Below are the mean nearest-neighbour distance, density and formation energy of 6 crystals that contain indium. All values come from r2SCAN calculations run in VASP.

| crystal | mean nearest-neighbour distance (Å) | density (g/cm³) | formation energy (eV/atom) |
|---|---|---|---|
| YAlIn2N4 (I-4m2) | 2.165 | 6.796 | -0.67 |
| In2AsP (Pmn2_1) | 2.578 | 5.146 | -0.38 |
| Al4InAs4N (R3m) | 2.311 | 4.197 | -0.46 |
| ZnIn4As4S (R3m) | 2.553 | 5.284 | -0.45 |
| Al3In5N8 (P1) | 1.971 | 5.930 | -0.66 |
| AlIn2Sb3 (Pm) | 2.744 | 5.186 | -0.24 |

Ranked by formation energy, AlIn2Sb3 stands at the top with -0.24 eV/atom and YAlIn2N4 at the bottom with -0.67 eV/atom. In general, the mean nearest-neighbour distance is larger where the formation energy is higher, with some exceptions. The trend does not hold for Al3In5N8 and YAlIn2N4. Although Al3In5N8 has the higher formation energy (-0.66 eV/atom against -0.67 eV/atom), its mean nearest-neighbour distance is smaller: 1.971 Å against 2.165 Å. Averaged over the 3 crystals that contain nitrogen, the formation energy is -0.60 eV/atom, compared with -0.36 eV/atom for all others.